## A table of point defects in crystals that contain arsenic: change in volume per atom and density of states near the Fermi level

For each of 13 point defects in crystals that contain arsenic, the table gives the change in volume per atom and density of states near the Fermi level, computed with PBE using the VASP code.

\begin{tabular}{lrrrr}
\hline
crystal & crystal structure & defect & change in volume (\%) & DOS within 0.4 eV of the Fermi level (states/eV per atom) \\
\hline
TiAlPdAs & Pmn2\_1 & 12.5\% Zn & 0.4 & 0.73 \\
SrNi2As2 & I4/mmm & 25\% P, +3\% biaxial strain in the (001) plane & -2.0 & 0.54 \\
LaIr2As2 & P4/nmm & Ge-doped, cell of 30 atoms & 0.1 & 0.53 \\
TaAs & WC type & 25\% C, +1.5\% biaxial strain in the (0001) plane & -4.7 & 0.45 \\
AlInSbAs & R3m & 14.3\% Se & 0.5 & 0.43 \\
TiAlAs & Fdd2 & Hf-doped, +2.4\% biaxial strain in the (001) plane, cell of 24 atoms & 0.6 & 0.39 \\
LaZn2AlAs & P4/nmm & 25\% Cd & 4.1 & 0.35 \\
Cu4SbAs & P4mm & Ge-doped, cell of 24 atoms & -0.2 & 0.32 \\
PdAs2 & Pa-3 & 6.25\% S & -0.3 & 0.30 \\
In2AsN & P3m1 & 25\% Cd & -2.8 & 0.24 \\
Ga4In2As3N3 & P3m1 & 16.7\% C & -0.6 & 0.16 \\
Ga5AsP2N2 & R3m & 20\% Mg & -0.4 & 0.15 \\
Sr2AsH & P4/mmm & Te-doped, −1\% biaxial strain in the (001) plane, cell of 32 atoms & 0.6 & 0.09 \\
\hline
\end{tabular}

The change in volume per atom and the density of states near the Fermi level show no clear relation to each other here.